**Calculated density and Fermi velocity for crystals of space group R3m**

For each of 11 crystals of space group R3m, the density and Fermi velocity were calculated with PBE in GPAW and entered in the table below.

```
crystal	density (g/cm³)	mean Fermi velocity (×10⁵ m/s)
MgRuP2	3.73	3.3
MgMnAs2	3.92	4.5
ZnSiSbAs	4.70	4.3
AlInSbAs	4.74	7.7
CdRuP2	5.41	3.5
ZrTiC	5.52	3.2
Sb2CS	5.70	7.4
ZrNbSiC	6.16	3.4
TiMoGe	6.74	3.0
HfNbSiC	8.66	3.4
In2Pd	8.69	7.6
```

Of the crystals in the table, In2Pd has the highest density, at 8.69 g/cm³, and MgRuP2 the lowest, at 3.73 g/cm³. Ordering the crystals by Fermi velocity does not bring the density into any recognisable order. AlInSbAs and In2Pd have almost the same Fermi velocity (7.7 ×10⁵ m/s and 7.6 ×10⁵ m/s) but a clearly different density (4.74 g/cm³ and 8.69 g/cm³).